The table lists the band gap and volume per atom of 12 crystals that contain oxygen, calculated with r2SCAN in the unnamed plane-wave code. Unlike the other columns, the mean atomic mass was derived from the formula.

\begin{tabular}{lrrrr}
\hline
crystal & structure & band gap (eV) & volume per atom (Å³) & mean atomic mass (u) \\
\hline
H4CN2O & P-42\_1m & 5.6 & 9.1 & 7.51 \\
SiO2 & Ia-3d & 6.4 & 14.4 & 20.03 \\
V2O5 & Cmmm & 0.1 & 11.3 & 25.98 \\
MnO2 & rutile & 0.4 & 9.2 & 28.98 \\
NiO2 & Fd-3m & 1.6 & 10.0 & 30.23 \\
HfSiO4 & P-4m2 & 3.2 & 10.3 & 45.10 \\
Cu2O & Pn-3m & 0.8 & 12.8 & 47.70 \\
In2CdO4 & spinel & 1.6 & 13.9 & 58.01 \\
LaBeAsO & P4/nmm & 1.3 & 17.5 & 59.71 \\
SnO & P-62m & 0.0 & 16.7 & 67.35 \\
BaO & NiAs type & 2.9 & 20.5 & 76.66 \\
PbO2 & I4\_1/amd & 0.2 & 16.0 & 79.73 \\
\hline
\end{tabular}

- In general, the mean atomic mass is higher where the volume per atom is larger.
- SiO2 and HfSiO4 do not follow this trend. SiO2 has the larger volume per atom (14.4 Å³ against 10.3 Å³), but its mean atomic mass is lower (20.03 u against 45.10 u).
- Of the crystals in the table, BaO has the largest volume per atom (20.5 Å³) and H4CN2O the smallest volume per atom (9.1 Å³).